This table covers 15 crystals that contain zinc. It gives their band gaps, calculated with PBEsol+D3. The program was GPAW 26.7.0. The geometries come from an earlier relaxation with PBEsol. The mass column needs no calculation. The formula fixes it.

| crystal | structure | band gap (eV) | mean atomic mass (u) |
|---|---|---|---|
| ZnCdHg10Te12 | P1 | 0.35 | 154.79 |
| Zn3Te2Se | P3m1 | 0.55 | 88.39 |
| Zn4TeSe3 | P3m1 | 0.52 | 78.25 |
| ZnAlGaSe4 | I-4 | 1.91 | 68.28 |
| Zn3SnSe2S2 | Cmm2 | 0.28 | 67.11 |
| Zn3CdSeS3 | Pm | 1.50 | 60.46 |
| MgZn3Se2S2 | Cmm2 | 1.73 | 55.31 |
| Zn2Al3 | C2/m | 0.00 | 42.34 |
| MgZnCdO3 | C2/m | 0.91 | 41.68 |
| ZnGeN2 | Pna2_1 | 1.87 | 41.51 |
| K4ZnP2 | R-3m | 0.99 | 40.53 |
| ZnF2 | P6_222 | 4.17 | 34.46 |
| Zn2Al3InO8 | Cm | 2.15 | 32.47 |
| Mg2ZnO3 | C2/m | 2.73 | 27.00 |
| ZnSO4 | F-43m | 4.47 | 26.91 |

- The largest band gap belongs to ZnSO4, at 4.47 eV. The smallest band gap belongs to Zn2Al3, at 0.00 eV.
- In most cases a larger band gap goes with a lower mean atomic mass. This is a tendency, not a law.
- An exception: ZnAlGaSe4 has a larger band gap than MgZnCdO3 (1.91 eV against 0.91 eV). Its mean atomic mass is higher all the same (68.28 u against 41.68 u).
- The mean band gap is 0.47 eV for the 3 crystals that contain tellurium, and 1.89 eV for the rest.

Not every crystal here has been made. Calculations of this kind cannot tell which ones can be.